### Mean nearest-neighbour distance, minimum direct gap and density of crystals that contain phosphorus

We calculated the mean nearest-neighbour distance, minimum direct gap and density of 9 crystals that contain phosphorus with PBEsol in Quantum ESPRESSO 7.5. The results are collected in the table below. Only the mean atomic mass does not come from the calculations. It is computed from the formula.

\begin{tabular}{lrrrr}
\hline
crystal & mean atomic mass (u) & mean nearest-neighbour distance (Å) & minimum direct gap (eV) & density (g/cm³) \\
\hline
Ba10P5Br4Cl (R-3m) & 94 & 3.2239 & 1.1 & 4.39 \\
BaSnPCl (R3m) & 81 & 2.9038 & 1.1 & 4.35 \\
Mg2PBr (P-6m2) & 40 & 2.6477 & 0.8 & 2.73 \\
ZnIn4P4S (R3m) & 68 & 2.4713 & 0.5 & 4.66 \\
Al3Ga4As6P (R3m) & 60 & 2.4331 & 0.8 & 4.44 \\
GaInP2 (I-42d) & 62 & 2.4053 & 1.1 & 4.54 \\
Al4AsP3 (P-4m2) & 34 & 2.3829 & 1.4 & 2.72 \\
Ga3InP4 (Cm) & 56 & 2.3694 & 1.1 & 4.36 \\
B4PN3 (Amm2) & 15 & 1.6286 & 0.3 & 3.31 \\
\hline
\end{tabular}

The mean nearest-neighbour distance and the mean atomic mass tend to rise together: a larger mean nearest-neighbour distance usually goes with a higher mean atomic mass. The tendency does not hold for Mg2PBr and GaInP2. For Mg2PBr, the mean nearest-neighbour distance is 2.6477 Å and the mean atomic mass is 40 u. For GaInP2, they are 2.4053 Å and 62 u. So Mg2PBr has the larger mean nearest-neighbour distance but the lower mean atomic mass. The mean nearest-neighbour distance is largest for Ba10P5Br4Cl, at 3.2239 Å, and smallest for B4PN3, at 1.6286 Å.